Distance to the site's neighbours and change in volume per atom of point defects in crystals that contain molybdenum

Here you will find 11 point defects in crystals that contain molybdenum, each with its distance to the site's neighbours and change in volume per atom as calculated in VASP at the PBE level.

\begin{tabular}{lrrrr}
\hline
crystal & crystal structure & defect & mean distance to neighbours (Å) & change in volume (\%) \\
\hline
TaMo2C3 & P-6m2 & 16.7\% S & 2.5004 & 5.518 \\
Ta2AlMoN2 & P4mm & S-doped, cell of 24 atoms & 2.4382 & 3.967 \\
NiMoP & P-62m & Sb-doped, cell of 27 atoms & 2.4105 & 3.440 \\
NbAl10Mo & P312 & In-doped, cell of 36 atoms & 2.8918 & 1.576 \\
WMoO6 & P4mm & 16.7\% N & 1.8110 & 1.196 \\
MoSiC2 & R3m & B-doped, cell of 28 atoms & 1.9772 & 1.130 \\
W3MoO12 & P4mm & Ta-doped, cell of 32 atoms & 1.9388 & 0.798 \\
MoSi & P2\_13 & 6.25\% Ga & 2.8234 & 0.594 \\
TaMoN & P4/nmm & C-doped, cell of 24 atoms & 2.1956 & 0.369 \\
TaMoN2 & P-3m1 & 5.56\% C & 2.2063 & 0.287 \\
Mo & bcc & 6.25\% Re & 2.7363 & -0.440 \\
\hline
\end{tabular}

In-doped NbAl10Mo has the largest distance to the site's neighbours in the table, at 2.8918 Å, and WMoO6 with 16.7% N the smallest, at 1.8110 Å. In this table, the distance to the site's neighbours and the change in volume per atom show no clear relation.